**Computed density, Fermi velocity and elastic constant C12 of crystals of three elements**

For 11 crystals of three elements I calculated the density, Fermi velocity and elastic constant C12 with LDA, running the calculations in the unnamed code. The results are in the table that follows.

| crystal | structure | density (g/cm³) | mean Fermi velocity (×10⁵ m/s) | C12 (GPa) |
|---|---|---|---|---|
| NiPdSi | half-Heusler | 7.800 | 7.20 | 177 |
| YPdSn | half-Heusler | 7.627 | 2.63 | 71 |
| PtGeAs | half-Heusler | 10.542 | 7.84 | 120 |
| MnCo2Sb | Heusler | 9.756 | 2.52 | 194 |
| GaNiAs | half-Heusler | 7.650 | 7.14 | 113 |
| MnCo2Si | Heusler | 7.990 | 4.39 | 212 |
| AlRu2Mo | Heusler | 9.917 | 2.60 | 228 |
| ScPdSn | half-Heusler | 7.310 | 3.29 | 87 |
| CuGeAs | half-Heusler | 6.957 | 5.28 | 77 |
| AlOs2Mo | Heusler | 15.025 | 3.70 | 246 |
| ScTiN2 | P4/mmm | 5.084 | 6.75 | 163 |

The elastic constant C12 ranges from 71 GPa for YPdSn to 246 GPa for AlOs2Mo. As a tendency, the elastic constant C12 and the density rise together in this table. MnCo2Si and PtGeAs go against this: with 212 GPa against 120 GPa, MnCo2Si has the higher elastic constant C12, while its density (7.990 g/cm³) is lower than that of PtGeAs (10.542 g/cm³).

LDA usually gives volumes slightly smaller than measured, and so densities slightly too high.